### Films with (010) faces that contain silicon: work function, surface energy and density of states near the Fermi level

This table records the work function, surface energy and density of states near the Fermi level calculated for 8 films with (010) faces that contain silicon. CP2K was used with LDA throughout.

| crystal | crystal structure | film | work function (eV) | surface energy (J/m²) | DOS within 0.2 eV of the Fermi level (states/eV per atom) |
|---|---|---|---|---|---|
| CoNi3Si2(010) | P2_1/m | 5.5 Å | 5.080 | 2.737 | 0.7 |
| TiSi(010) | Cmmm | 4.1 Å | 3.931 | 1.377 | 0.6 |
| Si2Ge2SnC(010) | Imm2 | 7.7 Å | 5.052 | 1.216 | 0.4 |
| TiMoSi2(010) | P2_1/m | 7.9 Å | 4.859 | 2.454 | 0.8 |
| TiSi2(010) | Fddd | 8.3 Å | 4.738 | 2.270 | 0.5 |
| ZrNiSi2(010) | Pmn2_1 | 11.3 Å | 3.739 | 2.426 | 0.5 |
| ZrTiSi2(010) | Pmc2_1 | 15.3 Å | 3.993 | 2.672 | 0.6 |
| Ni2SiGe(010) | P2_1/m | 5.0 Å | 4.633 | 2.067 | 0.4 |

In most cases, a higher surface energy went with a higher density of states near the Fermi level. The tendency did not hold for TiSi2(010) and TiSi(010). TiSi2(010) had a surface energy of 2.270 J/m² and a density of states near the Fermi level of 0.5 states/eV per atom, while TiSi(010) had 1.377 J/m² and 0.6 states/eV per atom, so the higher surface energy came with the lower density of states near the Fermi level.

Splitting the table into the 4 crystals that contain titanium and the rest gave mean densities of states near the Fermi level of 0.6 states/eV per atom and 0.5 states/eV per atom. For TiMoSi2(010) the surface energy was 2.454 J/m² and the density of states near the Fermi level 0.8 states/eV per atom. For ZrNiSi2(010) the surface energy was almost the same, 2.426 J/m², while the density of states near the Fermi level was clearly different, 0.5 states/eV per atom.